### Silicon-doped crystals: substitution energy and distance to the site's neighbours

This table gives calculated values of substitution energy and distance to the site's neighbours for 11 silicon-doped crystals. The calculations were done with MACE-MPA-0 in MACE.

| crystal | crystal structure | defect | substitution energy (eV) | mean distance to neighbours (Å) |
|---|---|---|---|---|
| ZnSnAs2 | I-42d | Si-doped, cell of 32 atoms | 1.0 | 2.4894 |
| Ga2InP3 | I-4m2 | Si-doped, cell of 30 atoms | 0.9 | 2.3072 |
| GaInAsP | P3m1 | Si-doped, cell of 36 atoms | 0.8 | 2.4441 |
| AlCu | C2/m | Si-doped, cell of 30 atoms | 0.6 | 2.6896 |
| Al5Mo | R-3c | Si-doped, cell of 48 atoms | 0.5 | 2.7640 |
| AlPt3 | Cu3Au type | Si-doped, cell of 32 atoms | 1.3 | 2.7604 |
| SnS2 | Fd-3m | Si-doped, cell of 24 atoms | -0.2 | 2.3500 |
| P | – | Si-doped, sheet, cell of 32 atoms | 0.5 | 2.2860 |
| AlIn5As4P2 | Pm | Si-doped, cell of 24 atoms | 1.3 | 2.5506 |
| Cr2Al | I4/mmm | Si-doped, cell of 27 atoms | -0.3 | 2.7239 |
| ScTaC2 | R-3m | Si-doped, cell of 28 atoms | 2.8 | 2.4611 |

For these crystals, the substitution energy and the distance to the site's neighbours do not appear to be related in any clear way. The largest distance to the site's neighbours in this table is that of Si-doped Al5Mo, 2.7640 Å, while the smallest is that of Si-doped P, 2.2860 Å. We treat the defects as neutral, and the energies assume that atoms are exchanged with the pure elements.